# Table of bulk modulus and Young's modulus: crystals that contain cobalt

Calculated with MACE-MPA-0 in MACE: bulk modulus and Young's modulus of 11 crystals that contain cobalt.

\begin{tabular}{lrr}
\hline
crystal & bulk modulus (GPa) & Young's modulus (GPa) \\
\hline
CoTc3 (Cu3Au type) & 303.64 & 339 \\
TaCo3Ir3Mo (Amm2) & 288.50 & 345 \\
CoNi2PtMo4 (P4/mmm) & 257.88 & 250 \\
Ta2Co3RhRu2 (C2/m) & 253.61 & 291 \\
CoNi6Pt (Pmm2) & 213.03 & 226 \\
CoNi2Pt (Pmmm) & 207.96 & 235 \\
Fe3CoNi6Pt2 (Pm) & 197.69 & 230 \\
Co2Ni3Cu (Cm) & 183.48 & 220 \\
TiAl6Co (P-6m2) & 119.03 & 134 \\
Al5CoAg (Cm) & 89.72 & 84 \\
BaCoPdAs2 (I-4m2) & 54.42 & 62 \\
\hline
\end{tabular}

Mostly, the bulk modulus is higher in crystals whose Young's modulus is higher. TaCo3Ir3Mo and CoTc3 go against this. TaCo3Ir3Mo has the higher Young's modulus (345 GPa against 339 GPa), yet its bulk modulus is lower: 288.50 GPa against 303.64 GPa. TaCo3Ir3Mo has the highest Young's modulus in the table, 345 GPa. BaCoPdAs2 has the lowest, 62 GPa.